# Values of ionisation energy and electron affinity for sheets that contain selenium

This table covers 8 sheets that contain selenium. For each crystal it gives ionisation energy and electron affinity, as calculated with TPSS in VASP 6.6.1. These calculations start from structures relaxed with PBE+D3(BJ).

```
crystal                       form  ionisation energy (eV)  electron affinity (eV)
SnSeS                 single layer                     6.2                   5.181
BiSbTeSe2                 2 layers                     5.4                   4.736
In2SeS                    2 layers                     5.8                   4.465
InSe                      3 layers                     5.5                   4.593
WSeS                  single layer                     5.4                   3.687
Bi2Se3     turned 180°, Se over Bi                     5.6                   5.054
MoSe2                 single layer                     5.4                   3.793
SnSe2                     4 layers                     5.9                   5.298
```

- Of the crystals in the table, SnSe2 has the largest electron affinity, at 5.298 eV. The smallest electron affinity belongs to WSeS, at 3.687 eV.
- In most pairs of crystals, the one with the higher ionisation energy also has the larger electron affinity.
- Compare In2SeS with BiSbTeSe2. The ionisation energy of In2SeS is higher: 5.8 eV against 5.4 eV. The electron affinity of In2SeS is smaller: 4.465 eV against 4.736 eV.